The values of band gap, mean nearest-neighbour distance and formation energy shown here for 17 crystals of space group Cm were obtained from calculations with r2SCAN+D3(BJ), run in VASP.

```
crystal       band gap (eV)  mean nearest-neighbour distance (Å)  formation energy (eV/atom)
ZrSn3Se8                0.0                                2.699                       −0.69
Zr4Te5S3                0.0                                2.693                       −1.34
TiSnSe2S2               0.0                                2.512                       −0.90
ZrHf2TeSe4S             0.4                                2.642                       −1.52
GaSb3Te2Se3S            0.5                                2.669                       −0.27
Ti2Sn3Se5S5             0.5                                2.527                       −0.85
ZrSn3Se7S               0.5                                2.652                       −0.70
Bi4Te3SeS2              0.5                                2.959                       −0.38
ScSb3Te2Se4             0.8                                2.798                       −0.65
ZrHf2Se4S2              0.9                                2.594                       −1.67
Mo4SeS7                 0.9                                2.409                       −1.02
Hf2Sn2Se5S3             1.0                                2.608                       −1.08
HfPtSnS6                1.4                                2.456                       −0.96
Al3B3PN5                1.5                                1.601                       −0.78
Ga8Se5S3                1.7                                2.384                       −0.73
AlGaBN3                 2.0                                1.707                       −0.73
AlB7N8                  2.2                                1.457                       −1.26
```

As a rule, though not without exceptions, the mean nearest-neighbour distance is smaller for crystals whose band gap is larger. A departure from this pattern is seen for ScSb3Te2Se4 and TiSnSe2S2. Their band gaps are 0.8 eV and 0.0 eV, so ScSb3Te2Se4 has the larger band gap, but the mean nearest-neighbour distances are 2.798 Å and 2.512 Å, so the mean nearest-neighbour distance of ScSb3Te2Se4 is larger.